Birefringence and effective electron mass of selected crystals of space group P4/mmm

Calculated values of birefringence and effective electron mass are tabulated for 8 crystals of space group P4/mmm. The method is PBEsol and the program VASP 6.6.1.

| crystal | birefringence, extraordinary less ordinary index | electron mass (mₑ) |
|---|---|---|
| K2ICl | -0.013 | 0.38 |
| Na2BrCl | -0.006 | 0.34 |
| NaLiCl2 | 0.000 | 0.42 |
| BaSrZr2O6 | 0.001 | 0.48 |
| BaSrHf2O6 | 0.001 | 0.46 |
| BaSrTi2O6 | 0.002 | 0.55 |
| SrZnF4 | 0.006 | 0.48 |
| CaLi4Se2I2 | 0.049 | 0.62 |

There is a general tendency for the birefringence to increase with the effective electron mass. The tendency does not hold for K2ICl and Na2BrCl. Although K2ICl has the larger effective electron mass of the two (0.38 mₑ, 0.34 mₑ), its birefringence of -0.013 is lower than the -0.006 of Na2BrCl.